# Crystals of space group Pmn2_1 and their calculated electronic permittivity and effective hole mass

For this numerical experiment the electronic permittivity and effective hole mass of 10 crystals of space group Pmn2_1 were calculated with PBE, using VASP, and the results are collected in the following table.

```
crystal	electronic relative permittivity	hole mass (mₑ)
SiGeO4	3.934	1.32
SnSiO4	4.139	1.65
Al2PCl	6.944	0.47
LiAgH2	6.317	0.39
NbVO5	5.385	2.36
ZrGeO4	4.995	1.86
LiAgCl2	3.062	1.94
TiGeO4	6.019	1.76
Li3PO4	2.527	3.29
Al3AsP2	8.589	0.40
```

Of all the crystals listed, Li3PO4 shows the largest effective hole mass (3.29 mₑ) and LiAgH2 the smallest (0.39 mₑ). The electronic permittivity and the effective hole mass broadly move in opposite directions, so that crystals whose electronic permittivity is higher usually have a smaller effective hole mass. An exception to the trend appears when NbVO5 is compared with SiGeO4. The electronic permittivity of NbVO5, 5.385, is higher than that of SiGeO4, 3.934, and still its effective hole mass is larger, 2.36 mₑ against 1.32 mₑ.